# Table of minimum direct gaps for crystals that contain tin

We calculate the minimum direct gaps of 9 crystals that contain tin with HSE06@PBE, using GPAW, and collect the results in the table below. All calculations use geometries relaxed beforehand with r2SCAN. You do not need a calculation for the mean atomic mass, since the formula already gives it.

| crystal | structure | mean atomic mass (u) | minimum direct gap (eV) |
|---|---|---|---|
| K2SnBr6 | P4/mnc | 75 | 2.6 |
| Al2Sn2O7 | C2/m | 37 | 3.5 |
| Si3Sn3N8 | R3 | 39 | 2.8 |
| MgSnO2 | Pmmn | 44 | 2.8 |
| Zn4SiSnO8 | F-43m | 38 | 3.3 |
| Si4Ge5Sn | Cm | 59 | 1.2 |
| ZrSn2PbO6 | Fm-3m | 63 | 2.9 |
| Ag2SnBr6 | Fm-3m | 90 | 1.8 |
| SnSiO4 | F-43m | 35 | 4.9 |

The minimum direct gap is largest for SnSiO4, at 4.9 eV, and smallest for Si4Ge5Sn, at 1.2 eV. The minimum direct gap and the mean atomic mass mostly move in opposite directions: where the minimum direct gap is larger, the mean atomic mass is usually lower. K2SnBr6 and Si4Ge5Sn go against the tendency. The minimum direct gap of K2SnBr6 is larger (2.6 eV, compared with 1.2 eV), and still its mean atomic mass is higher: 75 u compared with 59 u. The mean minimum direct gap is 3.5 eV for the 5 crystals that contain oxygen and 2.1 eV for the rest.